This entry holds the Poisson's ratio and volume per atom of 9 crystals of space group P-4m2, as calculated with PBE in GPAW.

```json
[
  {"crystal": "Li2ZnCdAs2", "Poisson's ratio": 0.227, "volume per atom (Å³)": 19.398},
  {"crystal": "Si3C", "Poisson's ratio": 0.232, "volume per atom (Å³)": 14.948},
  {"crystal": "GaAlSb2", "Poisson's ratio": 0.243, "volume per atom (Å³)": 29.974},
  {"crystal": "GaAlAs2", "Poisson's ratio": 0.247, "volume per atom (Å³)": 23.783},
  {"crystal": "GaAlP2", "Poisson's ratio": 0.253, "volume per atom (Å³)": 21.117},
  {"crystal": "Zn2TeSe", "Poisson's ratio": 0.288, "volume per atom (Å³)": 26.380},
  {"crystal": "Zn2SO", "Poisson's ratio": 0.331, "volume per atom (Å³)": 15.869},
  {"crystal": "ScZnInC2", "Poisson's ratio": 0.347, "volume per atom (Å³)": 15.607},
  {"crystal": "HgCdSe2", "Poisson's ratio": 0.353, "volume per atom (Å³)": 30.197}
]
```

HgCdSe2 has the highest Poisson's ratio here, at 0.353, and Li2ZnCdAs2 the lowest, at 0.227. There is no clear link between volume per atom and Poisson's ratio in this set.

Although GaAlSb2 and HgCdSe2 share nearly the same volume per atom (29.974 Å³, 30.197 Å³), they differ clearly in Poisson's ratio (0.243, 0.353). Among the 3 crystals that contain gallium, the mean Poisson's ratio is 0.248, compared with 0.296 for the remaining ones.

PBE usually gives volumes slightly larger than measured, and so densities that are slightly too low.